**Calculated Fermi velocity and net spin moment per atom for crystals of two elements**

Here are 9 crystals of two elements with their Fermi velocity and net spin moment per atom. The values come from r2SCAN calculations run in VASP.

```
crystal             mean Fermi velocity (×10⁵ m/s)  net moment per atom (μB)
NiAg (R-3m)                                  3.994                     0.248
CrC (rock salt)                              2.606                     0.950
NiO (zinc blende)                            2.079                     1.000
CoRh2 (fluorite)                             3.651                     1.442
AlFe3 (Cu3Au type)                           3.645                     1.800
ThMn2 (I4/mmm)                               2.970                     2.044
Fe2Ni (I4/mmm)                               4.203                     2.078
TbSe (rock salt)                             0.743                     2.874
GdMg (CsCl type)                             4.479                     3.958
```

I don't see any clear relation between net spin moment per atom and Fermi velocity in this table. GdMg has the highest Fermi velocity in the table at 4.479 ×10⁵ m/s, and TbSe the lowest at 0.743 ×10⁵ m/s.